Table: defect formation energy, outward shift of the neighbours and maximum shift of a host atom of point defects in crystals that contain germanium

Here are defect formation energy, outward shift of the neighbours and maximum shift of a host atom for 7 point defects in crystals that contain germanium. None of these are measured. They were calculated with SevenNet-l3i5 in SevenNet.

```
crystal     crystal structure                                              defect  defect formation energy (eV)  mean outward shift of neighbours (Å)  max. shift of a host atom (Å)
SiGe2                      Pm          Si vacancy (site 1 of 4), cell of 23 atoms                         1.391                                 -0.52                           1.95
Si3Ge7                    R3m          Si vacancy (site 3 of 3), cell of 29 atoms                         1.856                                 -0.25                           0.44
K2Ge2Pb2O7                P-3           O vacancy (4-fold site), cell of 25 atoms                         3.271                                 -0.07                           0.59
SiGe9                     R3m   Si-on-Ge antisite (site 2 of 9), cell of 30 atoms                        -0.001                                 -0.06                           0.07
Si3Ge5                     Cm  Si-on-Ge antisite (site 7 of 10), cell of 32 atoms                        -0.005                                 -0.05                           0.06
Si5Ge3                   P3m1   Ge-on-Si antisite (site 3 of 5), cell of 32 atoms                        -0.195                                  0.05                           0.05
NbGe3                   Pm-3n                 Ge-on-Nb antisite, cell of 32 atoms                         1.456                                  0.16                           0.17
```

- The O vacancy in K2Ge2Pb2O7 has the highest defect formation energy, at 3.271 eV. The Ge-on-Si antisite in Si5Ge3 has the lowest, at -0.195 eV.
- As a rule, a larger maximum shift of a host atom comes with a higher defect formation energy. The rule is not strict.
- Compare the Si vacancy in SiGe2 with the Si vacancy in Si3Ge7. The Si vacancy in SiGe2 has the larger maximum shift of a host atom: 1.95 Å against 0.44 Å. Its defect formation energy is lower, though: 1.391 eV against 1.856 eV.

We treat neutral defects only. Atoms are exchanged with the pure elements.